## Films with (010) faces with their calculated surface energy, work function and density of states near the Fermi level

Listed are 10 films with (010) faces and their surface energy, work function and density of states near the Fermi level. The calculations used PBEsol and were carried out in VASP.

| crystal | crystal structure | film | surface energy (J/m²) | work function (eV) | DOS within 0.2 eV of the Fermi level (states/eV per atom) |
|---|---|---|---|---|---|
| VW2CN2(010) | Amm2 | 4.3 Å | 3.20 | 4.40 | 0.75 |
| Ti2CoPtSi2(010) | P2_1/m | 7.4 Å | 2.73 | 4.62 | 0.94 |
| CoPt2Rh(010) | C2/m | 5.4 Å | 2.44 | 5.12 | 1.70 |
| Ti3MoCN(010) | Imm2 | 6.3 Å | 2.14 | 3.55 | 0.64 |
| ZrTiSi4(010) | Amm2 | 9.0 Å | 2.14 | 4.43 | 0.50 |
| Zn4Ni3Ag(010) | Cmmm | 12.0 Å | 1.98 | 4.53 | 0.43 |
| Al6Ni5Cu(010) | Cmmm | 18.3 Å | 1.80 | 4.78 | 0.42 |
| YTaSi2(010) | Pmc2_1 | 5.3 Å | 1.76 | 3.47 | 0.88 |
| Si5C3(010) | Cm | 4.8 Å | 1.29 | 4.73 | 0.13 |
| NiPtGe2(010) | P2_1/c | 11.9 Å | 1.24 | 4.72 | 0.35 |

CoPt2Rh(010) has the highest density of states near the Fermi level in the table, 1.70 states/eV per atom. The lowest density of states near the Fermi level belongs to Si5C3(010), at 0.13 states/eV per atom. Crystals with a higher density of states near the Fermi level tend to have a higher surface energy as well. Not every crystal fits. YTaSi2(010) has the higher density of states near the Fermi level (0.88 states/eV per atom, against 0.50 states/eV per atom for ZrTiSi4(010)) but the lower surface energy (1.76 J/m², against 2.14 J/m²). CoPt2Rh(010) and VW2CN2(010) also go against the tendency. CoPt2Rh(010) has the higher density of states near the Fermi level (1.70 states/eV per atom against 0.75 states/eV per atom), yet its surface energy is lower than that of VW2CN2(010): 2.44 J/m² against 3.20 J/m². Crystals that contain platinum, 3 in all, average 1.00 states/eV per atom in density of states near the Fermi level, against 0.54 states/eV per atom for the rest.